**The maximum zone-centre phonon frequency without LO shift, Young's modulus and Poisson's ratio of crystals that contain titanium**

The maximum zone-centre phonon frequency without LO shift, Young's modulus and Poisson's ratio of 12 crystals that contain titanium are shown below. They were computed with SevenNet at the SevenNet-l3i5 level.

```
crystal      structure  max. phonon at Γ, no LO shift (cm⁻¹)  Young's modulus (GPa)  Poisson's ratio
Ti4AlN5           R-3m                                 657.1                 366.45           0.2853
Ti3Mo3Si2C4       P3m1                                 645.5                 208.21           0.3378
HfTiGaCuO6          R3                                 642.0                  97.68           0.3897
Zr3HfTi2N6       P-3m1                                 577.5                 321.62           0.2883
TiMoN2            Pmm2                                 571.0                 277.09           0.3222
HfTiVN3           P3m1                                 556.7                 234.54           0.3444
TiRuCN          P4/mmm                                 550.6                 182.68           0.3914
TiNbSiC            R3m                                 538.5                 180.10           0.3088
ZrHfTi2N4         C2/m                                 535.9                 318.97           0.2867
TiMnGa2           Cmmm                                 274.1                 106.76           0.3204
SrTiGaIr         F-43m                                 229.7                  87.74           0.3777
Zr4Ti4Ag3Au       I4mm                                 220.2                  86.63           0.3729
```

Crystals with a higher Young's modulus mostly have a lower Poisson's ratio. Compare HfTiVN3 and TiNbSiC. The Young's modulus is 234.54 GPa for HfTiVN3 and 180.10 GPa for TiNbSiC. The Poisson's ratio is 0.3444 for HfTiVN3 and 0.3088 for TiNbSiC. So HfTiVN3 has the higher Young's modulus but the higher Poisson's ratio.

The table holds 3 crystals that contain gallium. The mean Poisson's ratio is 0.3626 for these and 0.3264 for the rest. The lowest Poisson's ratio is found for Ti4AlN5, with 0.2853. The highest is found for TiRuCN, with 0.3914.